## Table of work function, density of states near the Fermi level and surface energy for films with (001) faces

For this exercise we computed the work function, density of states near the Fermi level and surface energy of 12 films with (001) faces with PBEsol, using GPAW, and collected the results in the following table.

```
crystal       crystal structure    film  work function (eV)  DOS within 0.2 eV of the Fermi level (states/eV per atom)  surface energy (J/m²)
TaW6(001)                  C2/m  14.0 Å               4.155                                                       0.58                    4.1
Fe3Ni2(001)                Immm   6.6 Å               4.611                                                       1.03                    2.6
ZrNbP(001)                 Pnma  16.5 Å               4.005                                                       0.51                    2.3
WO2(001)                 rutile   4.0 Å               3.211                                                       0.28                    2.0
TiPt(001)                  Pmma  14.5 Å               3.930                                                       1.01                    2.0
HfSn(001)                 P2_13   5.6 Å               3.993                                                       0.53                    1.2
AgAu4(001)                 C2/m  18.4 Å               5.055                                                       0.30                    1.2
NiPdSi2(001)               P2_1   9.3 Å               4.583                                                       0.34                    0.8
Sr2AuC(001)                Cmcm   7.5 Å               2.958                                                       1.29                    0.6
In(001)                  I4/mmm  14.0 Å               4.047                                                       0.49                    0.5
InAs(001)             rock salt  14.1 Å               4.637                                                       0.60                    0.5
MgSb2(001)               P2_1/m   8.4 Å               3.926                                                       0.40                    0.4
```

As for the density of states near the Fermi level, the two ends of the range are marked by Sr2AuC(001) with 1.29 states/eV per atom and by WO2(001) with 0.28 states/eV per atom. Knowing the surface energy of a crystal here tells you little about its density of states near the Fermi level, since the two show no clear connection.